Table of surface energy and density of states near the Fermi level, films with (10-10) faces

Calculated values of surface energy and density of states near the Fermi level follow for 18 films with (10-10) faces. Method: PBEsol. Program: FLEUR.

| crystal | crystal structure | film | surface energy (J/m²) | DOS within 0.2 eV of the Fermi level (states/eV per atom) |
|---|---|---|---|---|
| ZnNiTe2(10-10) | P-3m1 | 7.3 Å | 0.37 | 0.47 |
| AuSn(10-10) | NiAs type | 3.8 Å | 0.61 | 0.64 |
| PtBi(10-10) | NiAs type | 15.1 Å | 0.73 | 0.57 |
| Al3Cu(10-10) | P-3m1 | 9.6 Å | 0.75 | 0.32 |
| Sc(10-10) | hcp | 5.7 Å | 1.25 | 1.57 |
| Al2Cu(10-10) | CdI2 type | 12.3 Å | 1.26 | 0.34 |
| Sc2In(10-10) | P6_3/mmc | 12.9 Å | 1.41 | 1.03 |
| In3Ni2(10-10) | P-3m1 | 7.5 Å | 1.43 | 0.49 |
| Ni3Sn(10-10) | P6_3/mmc | 9.1 Å | 1.59 | 1.02 |
| ZrHf(10-10) | R-3m | 5.4 Å | 1.75 | 1.31 |
| ZrTi(10-10) | P-3m1 | 5.3 Å | 1.83 | 1.64 |
| VMoN2(10-10) | P-3m1 | 4.8 Å | 2.34 | 0.53 |
| TaMoN2(10-10) | P-3m1 | 7.4 Å | 2.36 | 0.43 |
| HfN(10-10) | NiAs type | 10.8 Å | 2.40 | 0.38 |
| NbN(10-10) | NiAs type | 10.2 Å | 2.58 | 0.50 |
| Tc(10-10) | hcp | 7.1 Å | 2.96 | 1.08 |
| Nb2C(10-10) | CdI2 type | 13.5 Å | 3.35 | 0.66 |
| Ru(10-10) | hcp | 14.0 Å | 3.39 | 1.16 |

ZrTi(10-10) has the highest density of states near the Fermi level in the table, at 1.64 states/eV per atom. Al3Cu(10-10) has the lowest, at 0.32 states/eV per atom. The surface energy does not follow the density of states near the Fermi level in any clear way in this set.